Here we have 7 crystals of space group Imm2 that contain tellurium, and for each one the table lists the lattice parameter a and effective hole mass, which we calculated with LDA in SIESTA.

| crystal | a (Å) | hole mass (mₑ) |
|---|---|---|
| Cd4HgTe5 | 4.5239 | 0.095 |
| Cd3Te2Se | 4.4580 | 0.128 |
| Zn3Te2Se | 4.1952 | 0.194 |
| Zn5Te4Se | 4.2241 | 0.198 |
| Cd2PbTe2Se | 4.4808 | 0.602 |
| Mo2Te3Se | 3.4462 | 1.313 |
| WMo3Te8 | 3.5038 | 1.353 |

If you sort by lattice parameter a, the effective hole mass mostly goes down, so a larger lattice parameter a tends to come with a smaller effective hole mass. Against the trend, Cd2PbTe2Se has a larger lattice parameter a than Zn3Te2Se, 4.4808 Å against 4.1952 Å, and an effective hole mass that is larger, 0.602 mₑ against 0.194 mₑ.